## Computed outward shift of the neighbours, maximum shift of a host atom and defect formation energy for point defects in crystals that contain sodium

Runs in GPAW 26.7.0 with r2SCAN gave the outward shift of the neighbours, maximum shift of a host atom and defect formation energy of the 7 point defects in crystals that contain sodium listed in the table.

| crystal | crystal structure | defect | mean outward shift of neighbours (Å) | max. shift of a host atom (Å) | defect formation energy (eV) |
|---|---|---|---|---|---|
| Na2H | CdI2 type | H vacancy, cell of 26 atoms | 0.06 | 0.1 | 0.6 |
| NaSbTe2 | R-3m | Te-on-Na antisite, cell of 28 atoms | -0.05 | 0.1 | 2.5 |
| NaAlSi | P4/nmm | Na vacancy, cell of 23 atoms | -0.05 | 0.1 | 1.2 |
| Na3AgS2 | Ibam | Ag-on-Na antisite (site 1 of 2), cell of 24 atoms | -0.07 | 0.1 | 2.0 |
| NaAlI4 | Pnma | I vacancy (site 1 of 3), cell of 23 atoms | -0.20 | 0.2 | 2.8 |
| Na3P | P6_3/mmc | Na vacancy (9-fold site), cell of 23 atoms | -0.27 | 0.4 | 0.9 |
| NaCuSe | P4/nmm | Se vacancy, cell of 23 atoms | -0.39 | 1.2 | 2.8 |

In most cases, a crystal with a larger outward shift of the neighbours showed a smaller maximum shift of a host atom. The outward shift of the neighbours ranged from -0.39 Å for the Se vacancy in NaCuSe up to 0.06 Å for the H vacancy in Na2H.

The defect energies were calculated for neutral defects, with atoms exchanged with the pure elements.